Below are the formation energy, maximum atomic spin moment and lattice parameter a of 16 crystals of the Cu3Au type. These were computed, not measured. We used r2SCAN as run in VASP 6.6.1. The mean atomic mass came from the formula alone, not from the calculations.

```json
[
  {"crystal": "Mn3Si", "mean atomic mass (u)": 48.2, "formation energy (eV/atom)": -0.154, "max. spin moment of an atom (μB)": 2.94, "a (Å)": 3.6916},
  {"crystal": "MnNi3", "mean atomic mass (u)": 57.8, "formation energy (eV/atom)": -0.212, "max. spin moment of an atom (μB)": 3.62, "a (Å)": 3.5513},
  {"crystal": "MnCo3", "mean atomic mass (u)": 57.9, "formation energy (eV/atom)": -0.007, "max. spin moment of an atom (μB)": 3.57, "a (Å)": 3.6092},
  {"crystal": "FeCo3", "mean atomic mass (u)": 58.2, "formation energy (eV/atom)": -0.039, "max. spin moment of an atom (μB)": 2.87, "a (Å)": 3.5362},
  {"crystal": "GaFe3", "mean atomic mass (u)": 59.3, "formation energy (eV/atom)": -0.136, "max. spin moment of an atom (μB)": 2.55, "a (Å)": 3.6405},
  {"crystal": "Fe3As", "mean atomic mass (u)": 60.6, "formation energy (eV/atom)": -0.070, "max. spin moment of an atom (μB)": 2.87, "a (Å)": 3.7062},
  {"crystal": "FeCu3", "mean atomic mass (u)": 61.6, "formation energy (eV/atom)": 0.221, "max. spin moment of an atom (μB)": 3.01, "a (Å)": 3.6193},
  {"crystal": "Co3Rh", "mean atomic mass (u)": 69.9, "formation energy (eV/atom)": -0.021, "max. spin moment of an atom (μB)": 2.06, "a (Å)": 3.6238},
  {"crystal": "Fe3Pt", "mean atomic mass (u)": 90.7, "formation energy (eV/atom)": -0.158, "max. spin moment of an atom (μB)": 3.05, "a (Å)": 3.7429},
  {"crystal": "MnPd3", "mean atomic mass (u)": 93.5, "formation energy (eV/atom)": -0.375, "max. spin moment of an atom (μB)": 4.15, "a (Å)": 3.9066},
  {"crystal": "VAg3", "mean atomic mass (u)": 93.6, "formation energy (eV/atom)": 0.259, "max. spin moment of an atom (μB)": 2.80, "a (Å)": 4.1070},
  {"crystal": "EuSn3", "mean atomic mass (u)": 127.0, "formation energy (eV/atom)": -0.491, "max. spin moment of an atom (μB)": 6.49, "a (Å)": 4.7423},
  {"crystal": "GdSn3", "mean atomic mass (u)": 128.3, "formation energy (eV/atom)": -0.421, "max. spin moment of an atom (μB)": 6.83, "a (Å)": 4.7109},
  {"crystal": "MnPt3", "mean atomic mass (u)": 160.0, "formation energy (eV/atom)": -0.525, "max. spin moment of an atom (μB)": 4.04, "a (Å)": 3.9112},
  {"crystal": "VAu3", "mean atomic mass (u)": 160.5, "formation energy (eV/atom)": -0.005, "max. spin moment of an atom (μB)": 2.68, "a (Å)": 4.0926},
  {"crystal": "MnAu3", "mean atomic mass (u)": 161.5, "formation energy (eV/atom)": -0.184, "max. spin moment of an atom (μB)": 4.37, "a (Å)": 4.0962}
]
```

A higher formation energy generally went with a smaller maximum atomic spin moment. This was a tendency, not a strict rule. Compare FeCu3 with GaFe3. The formation energy of FeCu3 was 0.221 eV/atom, that of GaFe3 was −0.136 eV/atom. The maximum atomic spin moment came to 3.01 μB and 2.55 μB. So the maximum atomic spin moment of FeCu3 was larger, against the tendency. We followed one group downward: MnNi3 −0.212 eV/atom, MnPd3 −0.375 eV/atom, MnPt3 −0.525 eV/atom. The formation energy dropped at each step.